Using HLE16 as implemented in VASP, we obtain the band gaps of 8 crystals of three elements, shown in the table. All crystal structures are relaxed beforehand with r2SCAN. Unlike the other columns, the mean atomic mass comes directly from the formula rather than from the calculations.

| crystal | structure | band gap (eV) | mean atomic mass (u) |
|---|---|---|---|
| Ca3V2O8 | C2/m | 3.3 | 26.93 |
| Ga5In3Sb8 | I-4m2 | 0.0 | 104.20 |
| La3NbO7 | Cmcm | 2.2 | 56.51 |
| FeAsSe | P2_1/c | 0.3 | 69.91 |
| Ga7InSb8 | F-43m | 0.0 | 98.56 |
| Lu3NbO7 | Cmcm | 2.7 | 66.35 |
| Ga3In5Sb8 | I-4m2 | 0.0 | 109.83 |
| AlAgSe2 | I-42d | 2.5 | 73.20 |

Crystals that contain indium, 3 in number, reach a mean band gap of 0.0 eV, while the others reach 2.2 eV. A larger band gap largely goes together with a lower mean atomic mass, though not for every pair of crystals. The tendency does not hold for Lu3NbO7 and La3NbO7. With a band gap of 2.7 eV, Lu3NbO7 exceeds La3NbO7 (2.2 eV) in this respect, but its mean atomic mass of 66.35 u is higher than that of La3NbO7, which is 56.51 u.